The table below lists the maximum zone-centre phonon frequency without LO shift and Debye temperature of 10 crystals of space group R3m, all calculated with Stillinger-Weber in LAMMPS.

| crystal | max. phonon at Γ, no LO shift (cm⁻¹) | elastic Debye temperature (K) |
|---|---|---|
| Zn4CdS5 | 463.09 | 318 |
| Zn3Hg2SeS4 | 450.41 | 264 |
| Cd5Hg2S7 | 380.12 | 286 |
| Cd3Hg2Se3S2 | 360.55 | 233 |
| ZnCd4Te3S2 | 352.83 | 228 |
| Hg7Se3S4 | 342.62 | 185 |
| Zn5Te4Se | 305.36 | 231 |
| Cd5Te4Se | 233.99 | 199 |
| Cd3Hg2Te5 | 202.27 | 166 |
| Hg5Te4Se | 201.49 | 143 |

There is a tendency, rather than a strict rule, for a higher Debye temperature to accompany a higher maximum zone-centre phonon frequency without LO shift. Compare Cd5Hg2S7 with Zn3Hg2SeS4. The Debye temperature is 286 K for Cd5Hg2S7 and 264 K for Zn3Hg2SeS4, so Cd5Hg2S7 has the higher Debye temperature, but its maximum zone-centre phonon frequency without LO shift is lower: 380.12 cm⁻¹ against 450.41 cm⁻¹. If we separate out the 6 crystals that contain sulfur, their mean Debye temperature comes to 252 K, compared with 185 K for the rest.